**Shear modulus and longitudinal speed of sound for a set of crystals of space group Pnma**

This table gives the shear modulus and longitudinal speed of sound of 16 crystals of space group Pnma. The figures were calculated, using PET-OMat-S within UPET. The mean atomic mass is simply read off from the formula of each crystal, not obtained from the calculations.

```
crystal   shear modulus (GPa)  mean atomic mass (u)  longitudinal speed of sound (km/s)
HfTaSi                   87.8                129.17                               4.860
ZnAsS                    19.3                 57.45                               3.999
PtSi                     61.2                111.58                               4.619
NiReP                   103.8                 91.96                               5.573
NiSi                     62.5                 43.39                               6.455
NiGe                     50.8                 65.66                               5.011
ZnBiS                     9.0                102.14                               2.420
LiFeAsO4                 38.1                 28.81                               5.608
Li2S                     18.4                 15.31                               6.040
YCoO3                    86.0                 39.17                               6.705
NiAgP                    15.2                 65.85                               4.331
ZnSbS                    11.3                 73.07                               3.164
LiNiP                    54.5                 32.20                               6.411
CaCuBi                   22.7                104.20                               3.317
Al2Ru                    81.7                 51.68                               6.634
CuPSe                    27.5                 57.83                               4.687
```

As a general trend, a crystal with a higher longitudinal speed of sound tends to have a higher shear modulus too. One case running against this is Li2S, whose longitudinal speed of sound (6.040 km/s) exceeds that of PtSi (4.619 km/s) while its shear modulus (18.4 GPa) is lower than that of PtSi (61.2 GPa). Another counter-example is given by LiNiP and HfTaSi. Although LiNiP has a higher longitudinal speed of sound (6.411 km/s, against 4.860 km/s for HfTaSi), its shear modulus of 54.5 GPa is lower than the 87.8 GPa found for HfTaSi.